Density and bulk modulus across crystals that contain silver, computed values

This report covers 13 crystals that contain silver. Their density and bulk modulus were obtained from PBEsol calculations carried out with the unnamed code.

| crystal | density (g/cm³) | bulk modulus (GPa) |
|---|---|---|
| TiAl2Ag (I-4m2) | 5.5 | 114 |
| GaAgPtRu (F-43m) | 13.4 | 208 |
| AlGa2Ag3O6 (C2/m) | 7.0 | 161 |
| Ag2AsO3F (C2/c) | 6.1 | 47 |
| ZnAg (CsCl type) | 9.5 | 116 |
| Al2CoAg (P4/mmm) | 6.7 | 137 |
| Cu2AgPt (I-4m2) | 13.1 | 179 |
| TiCu4Ag (F-43m) | 8.8 | 158 |
| Al3Ni2Ag (P4/mmm) | 6.5 | 144 |
| In4NiAg (P4/mmm) | 8.2 | 75 |
| TiGa2Ag (I-4m2) | 7.7 | 114 |
| Tl2CuAgS4 (I-4) | 6.3 | 62 |
| Al7Ag (Fm-3m) | 3.8 | 87 |

There is a tendency in the table: a higher bulk modulus mostly comes with a higher density. The tendency does not hold for AlGa2Ag3O6 and ZnAg. The bulk modulus of AlGa2Ag3O6 is higher, 161 GPa compared with 116 GPa, but its density, 7.0 g/cm³, is lower than that of ZnAg, 9.5 g/cm³. Likewise, Al3Ni2Ag has a higher bulk modulus than In4NiAg (144 GPa and 75 GPa), whereas its density, 6.5 g/cm³, is lower than the 8.2 g/cm³ of In4NiAg. The bulk modulus spans the range from 47 GPa for Ag2AsO3F to 208 GPa for GaAgPtRu.